## Table of lattice thermal conductivity at 300 K, minimum direct gap and minimum optical phonon frequency for crystals that contain arsenic

The data set covers 12 crystals that contain arsenic. For each crystal it gives lattice thermal conductivity at 300 K, minimum direct gap and minimum optical phonon frequency, calculated with r2SCAN using the unnamed plane-wave code.

| crystal | lattice thermal conductivity at 300 K (W/(m K)) | minimum direct gap (eV) | min. optical phonon at Γ (cm⁻¹) |
|---|---|---|---|
| AlGa3As2P2 (R3m) | 36.82 | 1.6 | 58.4 |
| BeGeAs2 (I-42d) | 44.74 | 1.4 | 106.2 |
| Ga3AlAs4 (P3m1) | 35.31 | 1.1 | 52.1 |
| Al5Sb2As3 (Imm2) | 37.77 | 1.1 | 63.4 |
| AlIn4As2P3 (R3m) | 19.69 | 0.8 | 35.6 |
| AlGa2InAs4 (Amm2) | 22.55 | 0.8 | 51.0 |
| AlIn3As4 (P3m1) | 18.77 | 0.5 | 38.3 |
| RhAs2 (P2_1/c) | 28.27 | 0.5 | 103.3 |
| AlGa3InAs5 (R3m) | 20.86 | 0.5 | 40.6 |
| Ga5SbAs4 (Imm2) | 23.99 | 0.5 | 57.7 |
| Ga2InAs3 (Imm2) | 20.76 | 0.5 | 63.4 |
| CuAsS2 (Pnma) | 2.86 | 0.4 | 36.1 |

The lattice thermal conductivity at 300 K ranges from 2.86 W/(m K) for CuAsS2 to 44.74 W/(m K) for BeGeAs2. A larger minimum direct gap tends to go with a higher lattice thermal conductivity at 300 K. AlIn4As2P3 and RhAs2 are one exception to this. The minimum direct gap of AlIn4As2P3 is larger (0.8 eV against 0.5 eV). Its lattice thermal conductivity at 300 K is lower (19.69 W/(m K) against 28.27 W/(m K)).